Crystals of space group Pnma that contain oxygen: volume per atom, density and formation energy

All of the numbers in the following table come from calculations with PBE, run in VASP. They give the volume per atom, density and formation energy of 11 crystals of space group Pnma that contain oxygen.

<table>
<tr><th>crystal</th><th>volume per atom (Å³)</th><th>density (g/cm³)</th><th>formation energy (eV/atom)</th></tr>
<tr><td>Li3NO4</td><td>9.09</td><td>2.26</td><td>-1.26</td></tr>
<tr><td>Al2SiO5</td><td>10.71</td><td>3.14</td><td>-2.94</td></tr>
<tr><td>MgSiO3</td><td>8.38</td><td>3.98</td><td>-2.62</td></tr>
<tr><td>LiNbO3</td><td>10.72</td><td>4.58</td><td>-2.53</td></tr>
<tr><td>GaHO2</td><td>8.55</td><td>4.99</td><td>-1.55</td></tr>
<tr><td>Ti2O3</td><td>9.21</td><td>5.18</td><td>-2.89</td></tr>
<tr><td>ZnSnO3</td><td>11.51</td><td>6.70</td><td>-1.50</td></tr>
<tr><td>LaGaO3</td><td>12.26</td><td>6.95</td><td>-2.68</td></tr>
<tr><td>CdCoO3</td><td>10.36</td><td>7.03</td><td>-0.84</td></tr>
<tr><td>LaLuO3</td><td>14.69</td><td>8.18</td><td>-3.58</td></tr>
<tr><td>WPb2O5</td><td>14.97</td><td>9.41</td><td>-1.69</td></tr>
</table>

The density and the volume per atom generally go up together here: where the density is higher, the volume per atom is usually larger too. The comparison of GaHO2 with Al2SiO5 goes against the trend. Although GaHO2 has the higher density of the two, 4.99 g/cm³ rather than 3.14 g/cm³, its volume per atom is smaller: 8.55 Å³ against 10.71 Å³. The density of a crystal is its mean atomic mass divided by its volume per atom. If the mass is given in u and the volume in Å³, multiplying the result by 1.6605 gives the density in g/cm³. Of all the crystals listed, WPb2O5 has the largest volume per atom (14.97 Å³) and MgSiO3 the smallest (8.38 Å³).